Band gap, electron affinity and ionisation energy of films with (11-20) faces that contain carbon

For 10 films with (11-20) faces that contain carbon, the table gives band gap, electron affinity and ionisation energy. The values come from HSE06@PBE calculations run in GPAW. The crystal structures were relaxed beforehand with r2SCAN.

| crystal | crystal structure | film | band gap (eV) | electron affinity (eV) | ionisation energy (eV) |
|---|---|---|---|---|---|
| Cs2PtC2(11-20) | P-3m1 | 5.8 Å | 1.2 | 0.6 | 1.84 |
| Rb2PtC2(11-20) | P-3m1 | 5.5 Å | 1.2 | 0.6 | 1.84 |
| Rb2PdC2(11-20) | P-3m1 | 5.3 Å | 1.6 | 0.7 | 2.25 |
| NaCNO(11-20) | R3m | 6.9 Å | 5.9 | 1.3 | 7.25 |
| SiC(11-20) | wurtzite | 9.2 Å, H-capped | 3.8 | 1.8 | 5.66 |
| Na2PtC2(11-20) | P-3m1 | 4.5 Å | 1.5 | 2.0 | 3.52 |
| BaMgC2O6(11-20) | R-3m | 10.1 Å | 5.9 | 2.0 | 7.94 |
| K2PtC2(11-20) | P-3m1 | 12.7 Å | 1.1 | 2.1 | 3.23 |
| LiBC(11-20) | P6_3/mmc | 5.5 Å | 1.4 | 3.0 | 4.41 |
| Na2PdC2(11-20) | P-3m1 | 8.9 Å | 1.6 | 3.0 | 4.63 |

As a rule, the entries with a larger band gap are also those with a higher ionisation energy. Compare Rb2PdC2(11-20) with LiBC(11-20). Rb2PdC2(11-20) has the larger band gap, 1.6 eV against 1.4 eV, and still its ionisation energy of 2.25 eV is lower than the 4.41 eV of LiBC(11-20). For the 4 entries that contain platinum, the mean band gap comes to 1.2 eV, while the rest come to 3.4 eV.